This table contains 10 point defects in crystals that contain zirconium together with their density of states near the Fermi level and change in volume per atom. None of the values were taken from elsewhere, since I calculated all of them with PBEsol in VASP 6.6.1.

| crystal | crystal structure | defect | DOS within 0.4 eV of the Fermi level (states/eV per atom) | change in volume (%) |
|---|---|---|---|---|
| ZrC | rock salt | 12.5% Ta | 0.18 | -2.1 |
| Zr2HfCN2 | P-3m1 | S-doped, cell of 24 atoms | 0.30 | 2.9 |
| ZrHf2Ta3N6 | P3m1 | S-doped, cell of 48 atoms | 0.30 | 2.0 |
| Zr3Ti3C2N4 | Pmm2 | 16.7% Hf | 0.33 | -0.4 |
| Zr3CN2 | P-6m2 | 16.7% Mo | 0.35 | -3.0 |
| ZrTi3NbN5 | I4mm | 10% S | 0.42 | 11.3 |
| Zr3N2 | R-3c | 8.33% Pb | 0.48 | 2.8 |
| Zr4Co7Si6 | Im-3m | W-doped, cell of 34 atoms | 0.57 | -1.4 |
| Zr3CN | R3c | 12.5% S | 0.57 | 1.7 |
| Zr2Ag | I4/mmm | 11.1% In | 0.84 | 0.7 |

As far as this table shows, the change in volume per atom does not follow the density of states near the Fermi level in any obvious way.